Surface energy and mean nearest-neighbour distance across films that contain potassium

The surface energy and mean nearest-neighbour distance below are computed values. We got them with MACE-MPA-0 in MACE, for 10 films that contain potassium.

| crystal | crystal structure | film | surface energy (J/m²) | mean nearest-neighbour distance (Å) |
|---|---|---|---|---|
| KLaTi2O6(100) | I-42m | 8.2 Å | 0.785 | 2.0128 |
| KLaC2O6(010) | C2/m | 5.0 Å | 0.693 | 1.5575 |
| K2Zn6O7(100) | P4_2/mnm | 10.8 Å | 0.565 | 2.0482 |
| KIn4(100) | I4/mmm | 7.4 Å | 0.381 | 3.1745 |
| KNa2AuO2(001) | Pnnm | 4.0 Å | 0.355 | 2.1533 |
| K2Pb2SbP(11-20) | P3m1 | 4.4 Å | 0.285 | 2.9721 |
| K3BrCl2(11-20) | P-6m2 | 6.7 Å | 0.279 | 3.0586 |
| K2CdSiSe4(100) | I-4 | 11.3 Å | 0.199 | 2.5833 |
| K2S(111) | antifluorite | 4.2 Å | 0.193 | 3.2380 |
| K4ZnSeC(11-20) | R3m | 13.8 Å | 0.192 | 2.6376 |

Which crystal has the largest mean nearest-neighbour distance? That's K2S(111), at 3.2380 Å. The smallest belongs to KLaC2O6(010), at 1.5575 Å. The mean nearest-neighbour distance and the surface energy mostly pull in opposite directions. The crystals with the larger mean nearest-neighbour distance tend to have the lower surface energy. Here's an exception. The mean nearest-neighbour distance of KIn4(100), 3.1745 Å, is larger than the 2.5833 Å of K2CdSiSe4(100). Even so, the surface energy of KIn4(100) is higher: 0.381 J/m², where K2CdSiSe4(100) has 0.199 J/m².